# Summary of mean nearest-neighbour distance and density of states near the Fermi level in elemental crystals

Using VASP with r2SCAN+D3(BJ), we computed the mean nearest-neighbour distance and density of states near the Fermi level of 7 elemental crystals. The table summarizes the results.

```
crystal  structure  mean nearest-neighbour distance (Å)  DOS within 0.2 eV of the Fermi level (states/eV per atom)
As            Cmce                                2.472                                                       0.01
In             bcc                                3.231                                                       0.45
Al        P6_3/mmc                                2.801                                                       0.36
Sn         diamond                                2.829                                                       0.03
Cd             hcp                                2.973                                                       0.20
Se            Pmma                                2.615                                                       0.43
Ca             fcc                                3.913                                                       1.18
```

As the mean nearest-neighbour distance rises, the density of states near the Fermi level mostly rises too, though not in every case. Sn runs against this trend: its mean nearest-neighbour distance is larger than that of Se (2.829 Å against 2.615 Å), yet its density of states near the Fermi level, at 0.03 states/eV per atom, is lower than the 0.43 states/eV per atom of Se. In this set, the density of states near the Fermi level is highest for Ca (1.18 states/eV per atom) and lowest for As (0.01 states/eV per atom).